### Table of volume per atom, Young's modulus and Poisson's ratio: crystals of two elements

For 7 crystals of two elements, the volume per atom, Young's modulus and Poisson's ratio were calculated with SOGGA11, using VASP 6.6.1. The values are collected below.

```
crystal  structure  volume per atom (Å³)  Young's modulus (GPa)  Poisson's ratio
HfN      rock salt                11.553                  463.9           0.2269
HfN      NiAs type                11.586                  441.9           0.2343
TaN      rock salt                10.642                  376.6           0.3204
ThBi     NiAs type                33.801                   73.0           0.3268
CoSi2     fluorite                13.089                  156.5           0.3374
TaAs     rock salt                18.658                  144.5           0.3429
ThBi     CsCl type                28.686                   67.3           0.3622
```

Of the crystals in the table, ThBi (NiAs type) has the largest volume per atom, 33.801 Å³, and TaN the smallest, 10.642 Å³. On the whole, the Young's modulus falls as the volume per atom rises: where the volume per atom is larger, the Young's modulus tends to be lower. Compare HfN (rock salt) and TaN: the volume per atom is 11.553 Å³ for HfN (rock salt) and 10.642 Å³ for TaN, while the Young's modulus is 463.9 GPa and 376.6 GPa. So here the larger volume per atom goes with the higher Young's modulus. The 3 crystals that contain nitrogen have a mean volume per atom of 11.260 Å³, the others one of 23.559 Å³.